### Crystals that contain mercury: minimum optical phonon frequency, Poisson's ratio and Young's modulus

This entry covers 14 crystals that contain mercury. Their minimum optical phonon frequency, Poisson's ratio and Young's modulus come from Stillinger-Weber calculations run in LAMMPS.

<table>
<tr><th>crystal</th><th>structure</th><th>min. optical phonon at Γ (cm⁻¹)</th><th>Poisson's ratio</th><th>Young's modulus (GPa)</th></tr>
<tr><td>Cd4Hg2TeSe5</td><td>P3m1</td><td>27.25</td><td>0.291</td><td>63</td></tr>
<tr><td>Cd5HgSe4S2</td><td>P3m1</td><td>32.60</td><td>0.262</td><td>80</td></tr>
<tr><td>ZnCd4HgS6</td><td>Cm</td><td>70.97</td><td>0.269</td><td>88</td></tr>
<tr><td>Hg4Se3S</td><td>Cm</td><td>47.09</td><td>0.339</td><td>54</td></tr>
<tr><td>Cd4Hg4SeS7</td><td>Pm</td><td>45.04</td><td>0.287</td><td>80</td></tr>
<tr><td>ZnCd2HgSe4</td><td>P3m1</td><td>39.93</td><td>0.295</td><td>69</td></tr>
<tr><td>CdHg4S5</td><td>I-4m2</td><td>45.21</td><td>0.321</td><td>72</td></tr>
<tr><td>Zn3Hg2Se5</td><td>Imm2</td><td>43.27</td><td>0.327</td><td>62</td></tr>
<tr><td>Cd4HgTe4Se</td><td>R3m</td><td>27.66</td><td>0.303</td><td>53</td></tr>
<tr><td>Hg2TeSe</td><td>P3m1</td><td>41.24</td><td>0.345</td><td>43</td></tr>
<tr><td>Cd2Hg5S7</td><td>R3m</td><td>26.35</td><td>0.312</td><td>75</td></tr>
<tr><td>Zn2CdHg2Te5</td><td>Cm</td><td>42.53</td><td>0.332</td><td>47</td></tr>
<tr><td>Hg7Se3S4</td><td>R3m</td><td>20.86</td><td>0.341</td><td>58</td></tr>
<tr><td>ZnCdHgTe3</td><td>Imm2</td><td>48.47</td><td>0.328</td><td>47</td></tr>
</table>

The Poisson's ratio ranges from 0.262 for Cd5HgSe4S2 up to 0.345 for Hg2TeSe. The Poisson's ratio mostly falls as the Young's modulus rises.

Zn3Hg2Se5 and Cd4HgTe4Se go against this: Zn3Hg2Se5 has a Young's modulus of 62 GPa and Cd4HgTe4Se one of 53 GPa, but the Poisson's ratio is 0.327 for Zn3Hg2Se5 and 0.303 for Cd4HgTe4Se, so that of Zn3Hg2Se5 is higher. On average, the Poisson's ratio comes to 0.300 for the 10 crystals that contain cadmium and to 0.338 for the remaining ones. Keep in mind that these calculations say nothing about whether each crystal can be made. Some are known only from calculations.